This section turns to 13 crystals that contain germanium, whose density, elastic constant C11, elastic constant C12 and mean nearest-neighbour distance were computed with SevenNet-l3i5 as implemented in SevenNet 0.13.0 and are listed in the table that follows.

| crystal | density (g/cm³) | C11 (GPa) | C12 (GPa) | mean nearest-neighbour distance (Å) |
|---|---|---|---|---|
| K2Ge2CS (P3m1) | 3.45 | 82.5 | 24.72 | 2.54 |
| ZrSi2Ge3 (I-4m2) | 4.30 | 106.2 | 42.35 | 2.44 |
| GeSnSe2 (P4/mmm) | 5.68 | 89.0 | 56.58 | 2.94 |
| Ti2Ga2GeSn (P4mm) | 6.57 | 92.0 | 59.42 | 2.61 |
| CoPtSi2Ge2 (R-3m) | 8.20 | 150.5 | 110.75 | 2.38 |
| TiCo6SiGe5 (P-6m2) | 7.93 | 252.4 | 125.02 | 2.39 |
| MgZnGe2O6 (R3) | 5.38 | 316.3 | 133.51 | 1.92 |
| NiGe (CsCl type) | 8.46 | 141.9 | 147.80 | 2.56 |
| Ta3Co3SiGe2 (P-62m) | 11.80 | 268.3 | 149.49 | 2.46 |
| Co5Si3Ge2 (P4/mmm) | 7.60 | 211.0 | 163.48 | 2.42 |
| TiGe2SnO6 (P4/mmm) | 5.47 | 285.4 | 165.27 | 2.12 |
| HfPd4Ge (P-6m2) | 11.56 | 181.1 | 171.88 | 2.65 |
| TiPd4Ge (P-6m2) | 9.85 | 212.5 | 202.00 | 2.59 |

The highest elastic constant C12 in the table is found for TiPd4Ge, namely 202.00 GPa, and the lowest for K2Ge2CS, namely 24.72 GPa. On the whole, crystals with a higher elastic constant C12 also tend to have a higher elastic constant C11, although the tendency is not without exceptions. HfPd4Ge runs against this tendency: its elastic constant C12 of 171.88 GPa is higher than that of MgZnGe2O6 (133.51 GPa), yet its elastic constant C11, 181.1 GPa, is lower than the 316.3 GPa found for MgZnGe2O6. NiGe and Ta3Co3SiGe2 share almost the same elastic constant C12 (147.80 GPa as against 149.49 GPa), and yet the elastic constant C11 of NiGe, 141.9 GPa, stands clearly apart from the 268.3 GPa of Ta3Co3SiGe2.